Calculated refractive index and mean nearest-neighbour distance of crystals that contain lutetium

For 9 crystals that contain lutetium we calculated the refractive index and mean nearest-neighbour distance with PBEsol, using VASP 6.6.1, and collected the results in the table below.

| crystal | structure | long-wavelength refractive index | mean nearest-neighbour distance (Å) |
|---|---|---|---|
| Lu2MgHfO6 | R3 | 2.05 | 2.0766 |
| LaLuAl2O6 | I-42m | 2.11 | 1.9873 |
| NaLuS2 | R-3m | 2.35 | 2.7202 |
| LaLuO3 | P2_1/m | 2.15 | 2.2199 |
| LuAlO3 | P3m1 | 1.98 | 1.9318 |
| LuYF6 | Fm-3m | 1.42 | 2.1378 |
| LaLuO3 | P-3m1 | 2.15 | 2.2933 |
| LuScO3 | R3m | 2.08 | 2.0701 |
| Li2LuYF8 | I-4 | 1.54 | 1.9460 |

NaLuS2 has the largest mean nearest-neighbour distance in the table, at 2.7202 Å. The smallest mean nearest-neighbour distance belongs to LuAlO3, at 1.9318 Å. Across the table, a larger mean nearest-neighbour distance tends to go with a higher refractive index. LuYF6 and LaLuAl2O6 are an example where the tendency fails: the mean nearest-neighbour distance of LuYF6 is larger (2.1378 Å against 1.9873 Å), and still its refractive index, 1.42, is lower than the 2.11 found for LaLuAl2O6. Some of the crystals listed exist only on paper. Calculations like these do not show which of them can be made.